I ran PET-OMAD-S calculations in UPET for 8 crystals of space group R-3m, and the table collects their volume per atom, density and formation energy. Mean atomic masses are not from the calculations but from the formulas.

```
crystal	mean atomic mass (u)	volume per atom (Å³)	density (g/cm³)	formation energy (eV/atom)
NaHg	111.8	24.880	7.461	-0.1735
GaIn4Sb4As	109.1	25.546	7.091	-0.0007
ZrNbN2	53.0	11.107	7.929	-1.5800
ScAlAs2	55.4	19.032	4.838	-0.7521
SrPbSe2	113.2	29.345	6.405	-1.2842
Sc3InN4	38.2	11.496	5.520	-1.5148
NaLiCl2	25.2	19.055	2.197	-1.8384
HfNbN2	74.9	10.923	11.379	-1.5707
```

Crystals with a higher mean atomic mass mostly have a higher formation energy as well, though not in every case. One case against the trend: for SrPbSe2 the mean atomic mass is 113.2 u and the formation energy is -1.2842 eV/atom, for GaIn4Sb4As the mean atomic mass is 109.1 u and the formation energy is -0.0007 eV/atom. The higher mean atomic mass here comes with the lower formation energy.

The 3 crystals that contain nitrogen have a mean formation energy of -1.5552 eV/atom. The others average -0.8098 eV/atom. Of all entries, GaIn4Sb4As has the highest formation energy, at -0.0007 eV/atom, and NaLiCl2 has the lowest, at -1.8384 eV/atom.